### Calculated elastic constant C13, maximum zone-centre phonon frequency without LO shift, density and elastic constant C33 for crystals of space group R-3m

Using LDA in CP2K, we calculated the elastic constant C13, maximum zone-centre phonon frequency without LO shift, density and elastic constant C33 of 12 crystals of space group R-3m, which the table below summarizes.

| crystal | C13 (GPa) | max. phonon at Γ, no LO shift (cm⁻¹) | density (g/cm³) | C33 (GPa) |
|---|---|---|---|---|
| CsLaTe2 | 21.9 | 145.5 | 5.375 | 52.39 |
| CdPbSe2 | 52.0 | 155.9 | 8.111 | 93.20 |
| GeBi2Te2Se2 | 47.7 | 167.2 | 7.882 | 73.56 |
| La2GeBr2 | 15.7 | 186.3 | 5.369 | 32.66 |
| ZnGeSe2 | 56.3 | 188.1 | 6.323 | 115.72 |
| In2SbP | 53.3 | 188.2 | 6.788 | 104.43 |
| As2Te2S | 22.6 | 235.7 | 5.931 | 42.95 |
| CoNiGe4 | 101.0 | 247.2 | 7.869 | 201.77 |
| Sb2S3 | 29.1 | 289.9 | 4.961 | 55.93 |
| Sc2Se3 | 13.7 | 299.0 | 4.797 | 50.23 |
| Ti2CO | 164.4 | 713.0 | 5.408 | 447.61 |
| GaIn3H12 | 10.4 | 1674.8 | 2.905 | 67.56 |

Crystals with a higher elastic constant C33 tend to have a higher elastic constant C13 as well. Compared with As2Te2S, GaIn3H12 has a higher elastic constant C33 (67.56 GPa against 42.95 GPa) but a lower elastic constant C13 (10.4 GPa against 22.6 GPa), contrary to the trend. The elastic constant C13 spans from 10.4 GPa for GaIn3H12 to 164.4 GPa for Ti2CO. LDA usually gives volumes slightly smaller than measured, and therefore densities slightly too high.